# Computed densities of states near the Fermi level in crystals of two elements

The following 18 crystals of two elements are listed with their densities of states near the Fermi level, as calculated with r2SCAN in the unnamed program. The geometries come from an earlier relaxation with PBEsol. The mean atomic mass in the table is not a result of the calculations but follows directly from the chemical formula.

```json
[
  {"crystal": "LuS2 (P4/nmm)", "mean atomic mass (u)": 80, "DOS within 0.2 eV of the Fermi level (states/eV per atom)": 0.122},
  {"crystal": "ZrN (NiAs type)", "mean atomic mass (u)": 53, "DOS within 0.2 eV of the Fermi level (states/eV per atom)": 0.253},
  {"crystal": "ZnCu7 (P2/m)", "mean atomic mass (u)": 64, "DOS within 0.2 eV of the Fermi level (states/eV per atom)": 0.305},
  {"crystal": "CuSn4 (Ccce)", "mean atomic mass (u)": 108, "DOS within 0.2 eV of the Fermi level (states/eV per atom)": 0.390},
  {"crystal": "NdB6 (Pm-3m)", "mean atomic mass (u)": 30, "DOS within 0.2 eV of the Fermi level (states/eV per atom)": 0.440},
  {"crystal": "YCu5 (P6/mmm)", "mean atomic mass (u)": 68, "DOS within 0.2 eV of the Fermi level (states/eV per atom)": 0.518},
  {"crystal": "InSn (NiAs type)", "mean atomic mass (u)": 117, "DOS within 0.2 eV of the Fermi level (states/eV per atom)": 0.519},
  {"crystal": "CoCu (P2/m)", "mean atomic mass (u)": 61, "DOS within 0.2 eV of the Fermi level (states/eV per atom)": 0.538},
  {"crystal": "Ag4Se3 (R-3m)", "mean atomic mass (u)": 95, "DOS within 0.2 eV of the Fermi level (states/eV per atom)": 0.614},
  {"crystal": "Co4Pd3 (C2/m)", "mean atomic mass (u)": 79, "DOS within 0.2 eV of the Fermi level (states/eV per atom)": 0.772},
  {"crystal": "Zr2Ga (I4/mcm)", "mean atomic mass (u)": 84, "DOS within 0.2 eV of the Fermi level (states/eV per atom)": 0.849},
  {"crystal": "La2Co3 (Cmce)", "mean atomic mass (u)": 91, "DOS within 0.2 eV of the Fermi level (states/eV per atom)": 0.868},
  {"crystal": "CoPd (WC type)", "mean atomic mass (u)": 83, "DOS within 0.2 eV of the Fermi level (states/eV per atom)": 0.882},
  {"crystal": "NiPd (CsCl type)", "mean atomic mass (u)": 83, "DOS within 0.2 eV of the Fermi level (states/eV per atom)": 0.925},
  {"crystal": "Ag2F3 (R-3c)", "mean atomic mass (u)": 55, "DOS within 0.2 eV of the Fermi level (states/eV per atom)": 1.072},
  {"crystal": "CoRu (Cmcm)", "mean atomic mass (u)": 80, "DOS within 0.2 eV of the Fermi level (states/eV per atom)": 1.223},
  {"crystal": "CoRu (CsCl type)", "mean atomic mass (u)": 80, "DOS within 0.2 eV of the Fermi level (states/eV per atom)": 1.236},
  {"crystal": "HfCl2 (fluorite)", "mean atomic mass (u)": 83, "DOS within 0.2 eV of the Fermi level (states/eV per atom)": 1.319}
]
```

No consistent pattern links the density of states near the Fermi level to the mean atomic mass in these data. The density of states near the Fermi level ranges from 0.122 states/eV per atom for LuS2 to 1.319 states/eV per atom for HfCl2.